## Calculated band gaps for crystals of three elements

Using VASP with rSCAN, we computed the band gaps of 8 crystals of three elements. The results are listed in the table. All crystals had first been relaxed with PBE, and these structures were then used for the calculations. The mean atomic mass followed from the formula and was therefore not one of the calculated results.

| crystal | structure | band gap (eV) | mean atomic mass (u) |
|---|---|---|---|
| LuY3O6 | R3 | 4.95 | 54 |
| ScAlP2 | R3m | 1.82 | 33 |
| GeSnO3 | Amm2 | 1.50 | 48 |
| BaZrS3 | P6_3/mmc | 0.23 | 65 |
| ZnGeN2 | P3m1 | 0.00 | 42 |
| Ta3Mn3Al2 | R3m | 0.00 | 95 |
| Zr2TiN3 | P2/m | 0.00 | 45 |
| InGeB4 | Pmmm | 0.00 | 38 |

No clear relation between band gap and mean atomic mass could be seen in this table.